For this exercise we took 12 crystals that contain tin and calculated their densities of states near the Fermi level with LDA, using PySCF 2.15.1. The results are in the table. As a first step, done beforehand, the crystal structures had been relaxed with rev-vdW-DF2. Note for beginners: the mean atomic mass was obtained from the chemical formula alone, not from the calculations.

```
crystal            DOS within 0.2 eV of the Fermi level (states/eV per atom)  mean atomic mass (u)
Si3GeSn2C4 (P3m1)                                                      0.157                  44.2
Ge2SnC3 (P3m1)                                                         0.192                  50.0
MoSnS4 (P2/m)                                                          0.386                  57.1
SnGeSiC (P3m1)                                                         0.179                  57.9
GeSn4C3 (P3m1)                                                         0.211                  72.9
PtWSnS6 (P3m1)                                                         0.172                  76.7
GeSn2C (P-6m2)                                                         0.664                  80.5
MoSnSe4 (P2/m)                                                         0.544                  88.4
MoSnSe4 (P-6m2)                                                        0.336                  88.4
Sn3Te2Se4 (P-3m1)                                                      0.283                 103.0
MoSnTe4 (P2/m)                                                         0.647                 120.8
PtWSnTe6 (P3m1)                                                        0.587                 140.4
```

Of all the crystals, GeSn2C had the highest density of states near the Fermi level (0.664 states/eV per atom), while Si3GeSn2C4 had the lowest (0.157 states/eV per atom). When we sorted the crystals by mean atomic mass, the density of states near the Fermi level mostly rose along with it: where the mean atomic mass was higher, the density of states near the Fermi level was usually higher too. The trend breaks for PtWSnS6 and MoSnS4. Although the mean atomic mass of PtWSnS6 is higher (76.7 u, compared with 57.1 u for MoSnS4), the density of states near the Fermi level of PtWSnS6 is lower (0.172 states/eV per atom, compared with 0.386 states/eV per atom). Sn3Te2Se4 was also an exception: its mean atomic mass was higher than that of GeSn2C (103.0 u against 80.5 u), yet its density of states near the Fermi level was lower (0.283 states/eV per atom against 0.664 states/eV per atom). We then looked at a series in which one element moved down its group while the rest stayed the same: MoSnS4 0.386 states/eV per atom, MoSnSe4 (P2/m) 0.544 states/eV per atom, MoSnTe4 0.647 states/eV per atom. Here the density of states near the Fermi level rose each time. With a mean atomic mass of 57.1 u, MoSnS4 was almost level with SnGeSiC at 57.9 u. The density of states near the Fermi level, however, was 0.386 states/eV per atom for MoSnS4 and 0.179 states/eV per atom for SnGeSiC.